Magnesium vacancies: outward shift of the neighbours and maximum shift of a host atom

The following table contains calculated values of outward shift of the neighbours and maximum shift of a host atom for 9 magnesium vacancies. The calculations were carried out in SIESTA 5.4.2 with PBEsol.

| crystal | crystal structure | defect | mean outward shift of neighbours (Å) | max. shift of a host atom (Å) |
|---|---|---|---|---|
| MgHgSe2 | Cm | Mg vacancy, +2% biaxial strain in the (10-10) plane, cell of 35 atoms | -0.250 | 0.4 |
| Na2MgC2O6 | R-3 | Mg vacancy, cell of 43 atoms | 0.197 | 0.3 |
| Li2MgPb | Heusler | Mg vacancy, cell of 31 atoms | -0.205 | 0.2 |
| MgF2 | P4_2/mnm | Mg vacancy, cell of 23 atoms | 0.128 | 0.2 |
| MgZnO2 | R3m | Mg vacancy, cell of 27 atoms | 0.154 | 0.2 |
| Mg2Si | antifluorite | Mg vacancy, cell of 23 atoms | 0.039 | 0.1 |
| MgO | rock salt | Mg vacancy, cell of 31 atoms | 0.102 | 0.1 |
| Mg5In | P-62m | Mg vacancy (next to 2 In and 10 Mg), cell of 35 atoms | -0.037 | 0.1 |
| Mg5Pb | R32 | Mg vacancy (next to 9 Mg and 3 Pb), cell of 23 atoms | -0.024 | 0.0 |

No clear relation between outward shift of the neighbours and maximum shift of a host atom can be seen in this table. The smallest outward shift of the neighbours in this set, -0.250 Å, belongs to the Mg vacancy in MgHgSe2, and the largest outward shift of the neighbours, 0.197 Å, belongs to the Mg vacancy in Na2MgC2O6.